# A table of films that contain arsenic with their minimum direct gap, ionisation energy and electron affinity

The values in the table were not taken from experiment but calculated with PBEsol in SIESTA: they gave the minimum direct gap, ionisation energy and electron affinity of 13 films that contain arsenic. We took the crystal structures as previously relaxed with r2SCAN.

```
crystal               crystal structure    film  minimum direct gap (eV)  ionisation energy (eV)  electron affinity (eV)
KAsF6(11-20)                        R-3   7.4 Å                    5.476                    9.30                   3.825
AlGa2As2P(010)                       Cm   4.0 Å                    2.003                    5.46                   3.607
AlGaInAs3(11-20)                   P3m1   4.2 Å                    1.857                    5.36                   3.534
AlAs(110)                   zinc blende  12.1 Å                    1.588                    5.28                   4.264
Ga3AlAs4(11-20)                    P3m1  10.0 Å                    1.488                    5.17                   3.800
In3AsP2(11-20)                     P3m1   6.3 Å                    0.844                    5.06                   4.447
AlGa2As3(010)                      Imm2  18.1 Å                    1.311                    5.04                   4.136
Ga2In3Sb2As3(11-20)                 R3m   6.5 Å                    0.545                    4.80                   4.452
Al3AsPN(010)                       Imm2   7.4 Å                    0.702                    4.66                   3.962
Al2Ga3SbAs3N3(10-10)               P31m  10.3 Å                    0.557                    4.52                   3.959
Tl3AsSe3(11-20)                     R3m  14.7 Å                    1.059                    4.49                   3.430
LuZnCuAs2(11-20)                   P3m1   8.1 Å                    0.807                    4.00                   3.386
BaHfAs2(11-20)                     R-3m   8.0 Å                    0.313                    3.12                   2.803
```

On the whole, the minimum direct gap was larger where the ionisation energy was higher. This did not hold for Ga2In3Sb2As3(11-20) and Tl3AsSe3(11-20). Although the ionisation energy was higher for Ga2In3Sb2As3(11-20) (4.80 eV) than for Tl3AsSe3(11-20) (4.49 eV), the minimum direct gap of Ga2In3Sb2As3(11-20) (0.545 eV) was smaller than that of Tl3AsSe3(11-20) (1.059 eV). Another departure appeared when Al2Ga3SbAs3N3(10-10) was compared with LuZnCuAs2(11-20). Although Al2Ga3SbAs3N3(10-10) had a higher ionisation energy (4.52 eV versus 4.00 eV), the minimum direct gap we obtained for it, 0.557 eV, was smaller than that of LuZnCuAs2(11-20), which was 0.807 eV. In this set, the ionisation energy ranged from 3.12 eV for BaHfAs2(11-20) to 9.30 eV for KAsF6(11-20).